**Computed band gaps of crystals that contain oxygen**

Below are the band gaps of 10 crystals that contain oxygen. None of these numbers are measured. They come from rSCAN calculations done in VASP 6.6.1. Before these calculations, the structures had been relaxed with a different method, r2SCAN. The average atomic mass is just a consequence of the composition, so it is not an output of the calculations.

```
crystal,structure,band gap (eV),mean atomic mass (u)
FeRuBi2O6,R-3m,0.0,67.09
TiV3O8,P2/m,0.0,27.39
HfIn2Cu2SnO8,Imm2,0.0,55.85
CdCoO2,P4/mmm,0.0,50.84
Ba2NbInO6,P4/mmm,0.4,57.84
WO3,ReO3 type,0.8,57.96
WO3,P4/ncc,1.4,57.96
BaSrZrTiO6,F-43m,2.8,46.00
HfSnO4,Cm,3.2,60.20
SrZrO3,cubic perovskite,3.9,45.37
```

Comparing the band gap with the mean atomic mass across the table, no obvious trend shows up.